Minimum direct gap and volume per atom of crystals of three elements

We calculated the minimum direct gap and volume per atom of 13 crystals of three elements with AM05, using VASP, and collected the results in the table. You can get the mean atomic mass from the formula alone, without any calculation of the crystal.

| crystal | structure | mean atomic mass (u) | minimum direct gap (eV) | volume per atom (Å³) |
|---|---|---|---|---|
| CsSnI3 | cubic perovskite | 126.46 | 0.323 | 48.262 |
| Cs2PbO3 | Cmcm | 86.84 | 1.555 | 22.733 |
| In3AsP2 | P3m1 | 80.22 | 0.194 | 26.446 |
| Hf2TiO6 | P-3m1 | 55.65 | 1.975 | 10.078 |
| LaGaO3 | R-3c | 51.33 | 3.856 | 11.723 |
| ZnGeP2 | I-42d | 49.99 | 1.347 | 19.883 |
| HfTiO4 | Pmc2_1 | 48.39 | 2.958 | 18.416 |
| YNbO4 | P-4m2 | 40.97 | 2.113 | 11.300 |
| Sc3InN4 | R-3m | 38.21 | 1.573 | 11.534 |
| AlCuO2 | P6_3/mmc | 30.63 | 2.576 | 9.948 |
| TiSiO4 | F-43m | 23.32 | 4.272 | 20.643 |
| B3P2N | Imm2 | 18.06 | 0.884 | 9.492 |
| NaHO | P2_1/m | 13.33 | 2.998 | 10.883 |

Crystals with a higher mean atomic mass mostly have a larger volume per atom as well. TiSiO4 and Hf2TiO6 break the rule: Hf2TiO6 has a higher mean atomic mass (55.65 u against 23.32 u) and still a smaller volume per atom (10.078 Å³ against 20.643 Å³). Start with the extremes: the volume per atom is largest for CsSnI3, at 48.262 Å³, and smallest for B3P2N, at 9.492 Å³.